We calculated density, band gap and volume per atom for 7 crystals that contain rubidium with r2SCAN, using VASP, and put the results in the table below. The mean atomic mass is fixed by the formula alone and isn't an output of the calculations.

| crystal | mean atomic mass (u) | density (g/cm³) | band gap (eV) | volume per atom (Å³) |
|---|---|---|---|---|
| RbNiCl3 (P6_3/mmc) | 50.10 | 3.4 | 2.171 | 24.8 |
| RbK2BiBr6 (Fm-3m) | 85.21 | 3.2 | 3.858 | 44.1 |
| RbS3Br (R3m) | 52.31 | 2.6 | 1.864 | 33.7 |
| Rb2CuPbBr6 (Fm-3m) | 92.11 | 4.7 | 0.000 | 32.9 |
| CsRb3Au4 (P4/mmm) | 147.15 | 6.8 | 0.594 | 35.7 |
| RbGa6Au4 (P-6m2) | 117.43 | 10.0 | 0.000 | 19.5 |
| Rb2Pt3Se4 (Fmmm) | 119.12 | 7.1 | 1.255 | 27.9 |

Band gap and density mostly pull in opposite directions in this table. One exception is Rb2Pt3Se4 against Rb2CuPbBr6: Rb2Pt3Se4 has the larger band gap (1.255 eV versus 0.000 eV), but its density is higher, 7.1 g/cm³ versus 4.7 g/cm³.